Crystals that contain caesium: volume per atom and net spin moment per atom

Using the unnamed code and the PBEsol method, we computed the volume per atom and net spin moment per atom for 8 crystals that contain caesium, and the table gathers them in one place. One column is different in kind: the mean atomic mass is simply worked out from the formula of each crystal.

\begin{tabular}{lrrrr}
\hline
crystal & structure & volume per atom (Å³) & net moment per atom (μB) & mean atomic mass (u) \\
\hline
CsCr2P2 & I4/mmm & 22.3 & 0.89 & 60 \\
CsCrCl3 & C2/m & 27.1 & 0.80 & 58 \\
Cs3Mn2CrF12 & Amm2 & 17.1 & 0.61 & 44 \\
CsVBr3 & P6\_3/mmc & 30.7 & 0.60 & 85 \\
Cs3VCr2F12 & Amm2 & 17.1 & 0.44 & 43 \\
Cs2LiCoF6 & R-3m & 15.5 & 0.40 & 45 \\
CsVF4 & P-62m & 17.3 & 0.33 & 43 \\
Cs4Ti2S5 & Cm & 39.4 & 0.00 & 72 \\
\hline
\end{tabular}

No crystal here exceeds Cs4Ti2S5 in volume per atom, which reaches 39.4 Å³, and none falls below Cs2LiCoF6, at 15.5 Å³. As a rule of thumb, the mean atomic mass follows the volume per atom here. A crystal whose volume per atom is larger mostly has a mean atomic mass that is higher. The tendency does not hold everywhere. Compared with Cs2LiCoF6, CsVF4 has a larger volume per atom (17.3 Å³ against 15.5 Å³) but a lower mean atomic mass (43 u against 45 u).

These results say nothing about whether each crystal can be made in practice, and some of the crystals exist only as calculated structures.